# Crystals of three elements: minimum direct gap and mean nearest-neighbour distance

Listed: 9 crystals of three elements, with their minimum direct gap and mean nearest-neighbour distance from PBE+D3(BJ) calculations in GPAW 26.7.0.

```
crystal          minimum direct gap (eV)  mean nearest-neighbour distance (Å)
ScAlCl6 (R3)                         3.8                                 2.36
CdH2O2 (P-3m1)                       2.1                                 1.24
MgZnCl4 (P2/m)                       4.5                                 2.48
Ga3As2P (P3m1)                       0.7                                 2.42
Al3SbAs2 (Imm2)                      1.1                                 2.49
Na5PH2 (P4/mmm)                      0.5                                 2.41
MgGeN2 (P3m1)                        0.2                                 1.89
TaInCl8 (P2)                         2.6                                 2.34
W4Se5S3 (Pm)                         1.2                                 2.46
```

Al3SbAs2 has the largest mean nearest-neighbour distance in the table, 2.49 Å, and CdH2O2 the smallest, 1.24 Å. The minimum direct gap does not follow the mean nearest-neighbour distance in any clear way.